The following table gives calculated values for the shear modulus, density, elastic constant C11 and mean nearest-neighbour distance of 11 crystals of space group P-6m2. All values come from PET-OMAD-S calculations performed in UPET 0.3.1.

```
crystal,shear modulus (GPa),density (g/cm³),C11 (GPa),mean nearest-neighbour distance (Å)
W3MoN4,115.49,14.5,527.7,2.17
TaW4CN4,160.42,15.9,565.5,2.18
W2SiC,158.50,13.7,429.3,2.29
GaIr2As,47.51,13.7,213.0,2.53
Al3Ni,36.22,4.1,151.2,2.54
Cu6RhIr,46.73,11.7,262.2,2.55
MgCdAsCl,15.74,4.1,71.2,2.62
Na2LiCuSe2,20.91,3.9,97.6,2.63
Ru6WMo,140.27,13.3,490.1,2.67
BaAlSi,35.51,4.0,108.4,2.83
CsSr2AsI2,11.42,4.5,32.6,3.34
```

As a rule, those crystals whose shear modulus is higher also have an elastic constant C11 that is higher. Not every crystal fits. W2SiC has a higher shear modulus than W3MoN4 (158.50 GPa against 115.49 GPa), but a lower elastic constant C11 (429.3 GPa against 527.7 GPa). The shear modulus ranges from 11.42 GPa for CsSr2AsI2 to 160.42 GPa for TaW4CN4.